Calculations with PET-OMAD-S in UPET give the lattice parameter a and lattice parameter b of the 7 crystals of space group P2_1 that contain ruthenium shown in the table. The mean atomic mass follows from the formula alone and is not computed.

\begin{tabular}{lrrr}
\hline
crystal & a (Å) & b (Å) & mean atomic mass (u) \\
\hline
GaRu2Bi & 5.070 & 5.1011 & 120.2 \\
RuMoGe2 & 4.917 & 4.8206 & 85.6 \\
PtRuSiGe & 4.773 & 4.7995 & 99.2 \\
Ru2SiGe & 4.753 & 4.7542 & 75.7 \\
GaRu2P & 4.728 & 4.7547 & 75.7 \\
PdRuSi2 & 4.726 & 4.7020 & 65.9 \\
Al2CoRu & 4.666 & 4.6810 & 53.5 \\
\hline
\end{tabular}

- Reading down the lattice parameter b column, the largest value is that of GaRu2Bi, 5.1011 Å, and the smallest value is that of Al2CoRu, 4.6810 Å.
- Crystals with a larger lattice parameter a tend to have a larger lattice parameter b as well.
- The trend does not hold for every pair. Ru2SiGe has the larger lattice parameter a (4.753 Å against 4.728 Å), yet its lattice parameter b is smaller than that of GaRu2P (4.7542 Å against 4.7547 Å).